Calculated maximum shift of a host atom and defect formation energy of copper interstitials

Using CP2K, I obtained the maximum shift of a host atom and defect formation energy of 13 copper interstitials at the LDA level. These calculated values are listed in the table.

```json
[
  {"crystal": "CaCN2", "crystal structure": "R-3m", "defect": "Cu interstitial, cell of 33 atoms", "max. shift of a host atom (Å)": 0.154, "defect formation energy (eV)": 3.5},
  {"crystal": "ZnGeP2", "crystal structure": "I-42d", "defect": "Cu interstitial, cell of 33 atoms", "max. shift of a host atom (Å)": 0.092, "defect formation energy (eV)": 1.9},
  {"crystal": "Si", "crystal structure": "R-3m", "defect": "Cu interstitial, −2% biaxial strain in the (111) plane, cell of 33 atoms", "max. shift of a host atom (Å)": 0.100, "defect formation energy (eV)": 1.6},
  {"crystal": "GeSn", "crystal structure": "P3m1", "defect": "Cu interstitial, cell of 25 atoms", "max. shift of a host atom (Å)": 0.030, "defect formation energy (eV)": 1.6},
  {"crystal": "Al6GaSb2As5", "crystal structure": "R3m", "defect": "Cu interstitial, cell of 43 atoms", "max. shift of a host atom (Å)": 0.114, "defect formation energy (eV)": 1.5},
  {"crystal": "Si5Ge2", "crystal structure": "Imm2", "defect": "Cu interstitial, cell of 29 atoms", "max. shift of a host atom (Å)": 0.089, "defect formation energy (eV)": 1.4},
  {"crystal": "Se", "crystal structure": "P3_121", "defect": "Cu interstitial, cell of 28 atoms", "max. shift of a host atom (Å)": 0.374, "defect formation energy (eV)": 1.3},
  {"crystal": "Ge2Sb2Te5", "crystal structure": "P-3m1", "defect": "Cu interstitial, cell of 37 atoms", "max. shift of a host atom (Å)": 0.551, "defect formation energy (eV)": 1.0},
  {"crystal": "Sc2Ge2Te5", "crystal structure": "P-3m1", "defect": "Cu interstitial, cell of 37 atoms", "max. shift of a host atom (Å)": 0.069, "defect formation energy (eV)": 0.6},
  {"crystal": "Ga2Cd3O6", "crystal structure": "R3m", "defect": "Cu interstitial, cell of 34 atoms", "max. shift of a host atom (Å)": 1.957, "defect formation energy (eV)": 0.5},
  {"crystal": "GaGe3BiTe6", "crystal structure": "R3m", "defect": "Cu interstitial, cell of 34 atoms", "max. shift of a host atom (Å)": 0.117, "defect formation energy (eV)": 0.5},
  {"crystal": "MoO3", "crystal structure": "ReO3 type", "defect": "Cu interstitial, cell of 33 atoms", "max. shift of a host atom (Å)": 0.045, "defect formation energy (eV)": 0.0},
  {"crystal": "GeSn2Se5S", "crystal structure": "Cm", "defect": "Cu interstitial, cell of 37 atoms", "max. shift of a host atom (Å)": 0.282, "defect formation energy (eV)": -0.2}
]
```

The maximum shifts of a host atom and defect formation energies in the table do not vary together in any evident manner. I find the largest maximum shift of a host atom for the Cu interstitial in Ga2Cd3O6 (1.957 Å) and the smallest maximum shift of a host atom for the Cu interstitial in GeSn (0.030 Å). Splitting the table, the 3 crystals that contain gallium average 0.729 Å in maximum shift of a host atom, while the others average 0.179 Å.

I considered neutral defects only, with energies given relative to the pure elements as the reservoirs for added or removed atoms.